### A table of minimum optical phonon frequency and band gap for crystals that contain aluminium

I ran PBE+D3 calculations in VASP for 10 crystals that contain aluminium, and the table below gives the minimum optical phonon frequency and band gap that came out of them.

\begin{tabular}{lrrr}
\hline
crystal & structure & min. optical phonon at Γ (cm⁻¹) & band gap (eV) \\
\hline
AlN & wurtzite & 238.87 & 4.18 \\
Al3SbAs2 & I-4m2 & 70.27 & 1.14 \\
Al2Cu & antifluorite & 268.89 & 0.00 \\
Al2PN & P3m1 & 147.78 & 0.00 \\
GaAlAs2 & P-4m2 & 84.54 & 0.97 \\
AlInAsP & R3m & 66.07 & 0.71 \\
Al2SeS & P-6m2 & 23.26 & 1.27 \\
Al2SbP & P-4m2 & 95.38 & 0.60 \\
Al3InAs4 & P-43m & 66.29 & 1.29 \\
GaAlP2 & P-4m2 & 118.72 & 1.60 \\
\hline
\end{tabular}

Sorting the table by minimum optical phonon frequency does not bring the band gap into any recognisable order. The band gaps from PBE+D3 tend to be smaller than measured band gaps.